**Computed densities of states near the Fermi level for crystals that contain tungsten**

Calculations with rSCAN in GPAW 26.7.0 supply the densities of states near the Fermi level of 16 crystals that contain tungsten, which the following table sets side by side. A prior relaxation with PBEsol fixes the crystal structures used here. The formula alone fixes the mean atomic mass, so this column is not a computed result.

| crystal | structure | mean atomic mass (u) | DOS within 0.2 eV of the Fermi level (states/eV per atom) |
|---|---|---|---|
| NbCo6W | P-6m2 | 78.79 | 0.89 |
| TaCo6W | P-6m2 | 89.80 | 0.87 |
| AlWN2 | P3m1 | 59.71 | 0.64 |
| WMoN | I-4m2 | 97.93 | 0.61 |
| WMo3 | R-3m | 117.92 | 0.53 |
| NbWMo2 | Heusler | 117.16 | 0.47 |
| TaW2 | I4/mmm | 182.88 | 0.36 |
| Co3W | Cu3Au type | 90.16 | 0.34 |
| In2WB2 | Imm2 | 87.02 | 0.31 |
| TaW2CN2 | P-6m2 | 98.11 | 0.29 |
| NbWSi4 | P4/mmm | 64.85 | 0.22 |
| WGe2 | I4/mmm | 109.70 | 0.22 |
| AlWAs | I4mm | 95.25 | 0.12 |
| WSiGe | I4mm | 94.85 | 0.11 |
| WMoSi4 | P4/mmm | 65.36 | 0.07 |
| WSi2 | I4/mmm | 80.00 | 0.07 |

The mean atomic mass barely separates TaCo6W (89.80 u) from Co3W (90.16 u). The density of states near the Fermi level does, with 0.87 states/eV per atom against 0.34 states/eV per atom. In these crystals, the density of states near the Fermi level does not follow the mean atomic mass in any clear way. Split the table in two: 3 crystals contain cobalt and average a density of states near the Fermi level of 0.70 states/eV per atom, and the remaining ones average 0.31 states/eV per atom.